This table holds 10 films that contain lithium. Its columns give the minimum direct gap, electron affinity and ionisation energy. All values came from SCAN calculations in VASP. We did not relax the structures here. That had been done earlier with PBEsol.

| crystal | crystal structure | film | minimum direct gap (eV) | electron affinity (eV) | ionisation energy (eV) |
|---|---|---|---|---|---|
| LiBr(001) | rock salt | 8.1 Å | 5.8 | 1.144 | 6.900 |
| RbNaLi2O2(100) | Pmn2_1 | 6.9 Å | 1.8 | 1.237 | 3.014 |
| RbLiSe(100) | P4/nmm | 20.5 Å | 2.8 | 1.399 | 4.120 |
| LiMgN(101) | – | 12 Å, Li at the surface | 1.6 | 1.772 | 3.328 |
| Li3Bi(0001) | P6_3/mmc | 12.7 Å | 1.2 | 2.136 | 3.064 |
| LiBeAs(100) | P4/nmm | 3.7 Å | 1.8 | 2.284 | 4.062 |
| LiIO3(10-10) | P6_3 | 9.4 Å | 4.2 | 2.573 | 6.804 |
| Li3Mg4AgN4(101) | – | 12 Å, Ag at the surface | 0.3 | 2.894 | 3.176 |
| LiInAsCl(11-20) | R3m | 4.2 Å | 2.4 | 3.203 | 5.595 |
| NaLiSb2Se4(010) | Cm | 5.7 Å | 0.6 | 4.409 | 5.023 |

Of all the crystals, LiBr(001) reached the largest minimum direct gap: 5.8 eV. Li3Mg4AgN4(101) had the smallest minimum direct gap: 0.3 eV. Minimum direct gap and ionisation energy tended to rise together. A larger minimum direct gap usually came with a higher ionisation energy. An exception appeared with RbNaLi2O2(100). Its minimum direct gap of 1.8 eV exceeded the 0.6 eV of NaLiSb2Se4(010). Its ionisation energy of 3.014 eV was nonetheless lower than that of NaLiSb2Se4(010), which was 5.023 eV.